Below are 16 lanthanum-doped crystals, each with its distance to the site's neighbours, density of states near the Fermi level, change in volume per atom and substitution energy as calculated with r2SCAN in VASP.

```
crystal   crystal structure                      defect  mean distance to neighbours (Å)  DOS within 0.4 eV of the Fermi level (states/eV per atom)  change in volume (%)  substitution energy (eV)
KHg2                   Imma  La-doped, cell of 24 atoms                             3.76                                                      0.559                −3.882                     −0.06
BaAlSi                P-6m2  La-doped, cell of 24 atoms                             3.48                                                      0.436                −2.489                     −0.43
Sr5Mg                   R32  La-doped, cell of 24 atoms                             3.99                                                      1.257                −1.950                      0.44
Ba5Al5Pb              P-6m2  La-doped, cell of 33 atoms                             3.40                                                      0.355                −1.855                     −0.28
SrGa2                P6/mmm  La-doped, cell of 24 atoms                             3.40                                                      0.385                −1.065                     −0.52
BaRh2           cubic Laves  La-doped, cell of 24 atoms                             3.22                                                      0.970                −0.696                     −2.03
SrPd2Ge2             I4/mmm  La-doped, cell of 25 atoms                             3.41                                                      0.529                −0.495                     −0.68
SrSi2              I4_1/amd  La-doped, cell of 30 atoms                             3.28                                                      0.266                −0.364                     −1.06
SrPd2As2             I4/mmm  La-doped, cell of 25 atoms                             3.35                                                      0.395                −0.321                     −0.75
SrPd5                P6/mmm  La-doped, cell of 36 atoms                             3.34                                                      0.788                −0.129                     −1.36
ThPt2           cubic Laves  La-doped, cell of 24 atoms                             3.27                                                      0.675                 0.021                     −0.25
CaSi2                  R-3m  La-doped, cell of 24 atoms                             3.11                                                      0.208                 0.476                     −0.31
YB6                   Pm-3m  La-doped, cell of 56 atoms                             3.02                                                      0.120                 0.593                     −1.11
YMg               CsCl type  La-doped, cell of 32 atoms                             3.35                                                      0.959                 0.753                      0.09
W                       bcc  La-doped, cell of 32 atoms                             2.80                                                      0.439                 1.618                      4.54
YC2                  I4/mmm  La-doped, cell of 24 atoms                             2.72                                                      0.260                 2.852                      0.40
```

A larger change in volume per atom tends to go with a smaller distance to the site's neighbours in this table. La-doped YMg departs from this tendency: its change in volume per atom is larger than that of La-doped BaRh2 (0.753 % against −0.696 %), yet its distance to the site's neighbours is larger (3.35 Å against 3.22 Å). The largest change in volume per atom belongs to La-doped YC2 (2.852 %), the smallest to La-doped KHg2 (−3.882 %). Among the 3 crystals that contain yttrium, the mean change in volume per atom is 1.399 %, against −0.856 % for all other entries.

The defect energies refer to neutral defects, with atoms exchanged with the pure elements.